The minimum direct gaps of 11 crystals that contain selenium were computed at the rSCAN level with GPAW 26.7.0. The table below gives the results. The calculations used structures relaxed beforehand with r2SCAN. The mean atomic mass in the table was not a calculated result but followed from the formula.

| crystal | structure | minimum direct gap (eV) | mean atomic mass (u) |
|---|---|---|---|
| Mg2TeSe | I-42d | 2.964 | 64 |
| ScCuSeS | Pmm2 | 1.843 | 55 |
| Mg2Cd2Te2SeS | Pmm2 | 1.573 | 80 |
| Zn2CdSe3 | Cmc2_1 | 1.532 | 80 |
| Cd4SeS3 | Pm | 1.327 | 78 |
| ScAl2GaSe6 | R3 | 1.279 | 64 |
| RbKSe3 | Cmc2_1 | 1.107 | 72 |
| Na3VSe4 | I-43m | 0.847 | 54 |
| CdCu2SiSe4 | I-42m | 0.721 | 73 |
| GaCuSeS | Pmm2 | 0.515 | 61 |
| ZnHgTeSe | R3m | 0.202 | 118 |

Across the table, the minimum direct gap ranged from 0.202 eV for ZnHgTeSe to 2.964 eV for Mg2TeSe. Across the entries, the minimum direct gap and the mean atomic mass varied without a clear pattern between them.

Whether every crystal listed here can be synthesised was not established by the calculations. Some are known only as hypothetical structures.